Calculated formation energy and effective electron mass of crystals that contain hafnium

The table below gives the formation energy and effective electron mass of 14 crystals that contain hafnium. All values were obtained from r2SCAN calculations carried out in GPAW 26.7.0.

```
crystal,structure,formation energy (eV/atom),electron mass (mₑ)
HfSiO4,I4_1md,-3.102,1.451
HfTiSi2O8,Immm,-3.032,0.911
Zr3HfO8,Pmmm,-3.720,0.896
Y4Hf3SnO14,R-3m,-3.598,0.694
Hf2TaIrO8,Cmm2,-2.878,0.647
HfAl2PbO6,P4/mmm,-2.702,0.562
HfSi2SnO8,P2,-2.619,0.491
CsKHfH6O6,R3,-1.774,0.460
Zr3HfSe8,P-43m,-1.286,0.397
HfGeO4,Cmmm,-2.709,0.362
HfIn4Si2GeO14,Cm,-2.349,0.361
ZrHfSn2O6,P4mm,-2.613,0.331
HfSnC2,P-4m2,0.172,0.314
Hf3N4,Fd-3m,-1.850,0.291
```

HfSiO4 shows the largest effective electron mass (1.451 mₑ) and Hf3N4 the smallest (0.291 mₑ). The formation energy broadly decreases as the effective electron mass increases across the table.

The comparison of CsKHfH6O6 with ZrHfSn2O6 runs counter to this trend. Although CsKHfH6O6 has the larger effective electron mass of the two (0.460 mₑ against 0.331 mₑ), its formation energy is higher (−1.774 eV/atom against −2.613 eV/atom). Averaged over the 11 crystals that contain oxygen, the effective electron mass is 0.651 mₑ. For the other crystals the mean is 0.334 mₑ.